We calculated the band gap and effective electron mass of 9 crystals that contain iodine. The method was r2SCAN, and the program was GPAW 26.7.0. The results fill the table below.

| crystal | structure | band gap (eV) | electron mass (mₑ) |
|---|---|---|---|
| Sr4IBr7 | Cm | 4.67 | 0.358 |
| K2AgI3 | P-3m1 | 3.08 | 0.334 |
| CsKGe2I6 | R3m | 1.17 | 0.323 |
| RbI | CsCl type | 4.15 | 0.300 |
| RbGeI3 | R3m | 1.04 | 0.291 |
| AgHgSI | Pmma | 1.62 | 0.263 |
| Zn6P3I2Br | P31m | 0.93 | 0.238 |
| CsPbI2Br | P4/mmm | 1.69 | 0.183 |
| CsSnIBr2 | P4/mmm | 0.45 | 0.085 |

There is a clear trend. A larger band gap tends to come with a larger effective electron mass. A few crystals may break it. CsPbI2Br and RbGeI3 go against the trend. The band gap is 1.69 eV for CsPbI2Br and 1.04 eV for RbGeI3. But the effective electron mass is 0.183 mₑ for CsPbI2Br and 0.291 mₑ for RbGeI3, so it is smaller for CsPbI2Br. Group the crystals by whether they contain caesium. The 3 that do have a mean band gap of 1.10 eV. The others have 2.58 eV. Sr4IBr7 has the largest band gap in the table, at 4.67 eV. CsSnIBr2 has the smallest, at 0.45 eV.